We ran PBE+D3(BJ) calculations in VASP for 16 crystals of space group I4mm that contain tin. The table shows the resulting band gap and formation energy. The column with mean atomic mass is not a result of the calculations. It follows directly from the formula.

```
crystal,band gap (eV),formation energy (eV/atom),mean atomic mass (u)
MgSnO2,1.88,-1.91,43.75
MgSn2PbO4,1.69,-1.54,66.62
CaZnSn2O4,1.59,-1.62,50.86
MgZnSn2O4,1.51,-1.48,48.89
Mg2SnPbO4,1.37,-1.75,54.81
MgSn3O4,1.33,-1.59,55.55
ZnSn3O4,1.26,-1.27,60.69
MgSnS2,1.21,-0.92,51.78
ZnCdSn2O4,0.80,-1.10,59.90
InCuSn,0.00,0.09,99.03
CuSnO2,0.00,-0.88,53.56
ZnCuSn2O4,0.00,-0.98,53.79
InAgSn,0.00,0.01,113.80
CuSn7O8,0.00,-1.25,63.91
InAuSn,0.00,-0.09,143.50
ZnSn7O8,0.00,-1.34,64.02
```

Take the 6 crystals that contain magnesium. On average, their band gap is 1.50 eV. The other crystals average 0.36 eV. Crystals with a larger band gap tend to have a lower formation energy. The trend is not strict. For MgSnS2 the band gap is 1.21 eV, for ZnSn7O8 it is 0.00 eV. So MgSnS2 has the larger band gap. But the formation energy of MgSnS2 (−0.92 eV/atom) is higher than that of ZnSn7O8 (−1.34 eV/atom).